# A table of maximum zone-centre phonon frequency without LO shift and formation energy for crystals of three elements

Below are the maximum zone-centre phonon frequency without LO shift and formation energy of 9 crystals of three elements. Each value comes from a PBE calculation carried out in VASP.

| crystal | max. phonon at Γ, no LO shift (cm⁻¹) | formation energy (eV/atom) |
|---|---|---|
| BC2N (P222_1) | 1224.95 | -0.170 |
| Zn2In2O5 (P6_3/mmc) | 649.24 | -1.439 |
| Zn2SnO4 (Pbam) | 637.15 | -1.489 |
| V6PtSi (Pm-3) | 314.68 | -0.444 |
| Fe3Co2Pt (P4/mmm) | 263.81 | -0.089 |
| CaCdSn2 (P4/mmm) | 188.41 | -0.363 |
| HgZnTe2 (P-4m2) | 157.05 | -0.302 |
| CsSn4As3 (P4/mmm) | 146.15 | -0.073 |
| AuHg2Bi (F-43m) | 62.13 | 0.162 |

Of the crystals in the table, AuHg2Bi has the highest formation energy, at 0.162 eV/atom, while Zn2SnO4 has the lowest, at -1.489 eV/atom. Crystals with a higher formation energy tend to have a lower maximum zone-centre phonon frequency without LO shift.

BC2N and V6PtSi provide a counterexample. The formation energy of BC2N is higher (-0.170 eV/atom against -0.444 eV/atom), but the maximum zone-centre phonon frequency without LO shift of BC2N is higher (1224.95 cm⁻¹ against 314.68 cm⁻¹). Among the crystals, 3 contain zinc. Their formation energy averages -1.077 eV/atom, while that of the others averages -0.163 eV/atom.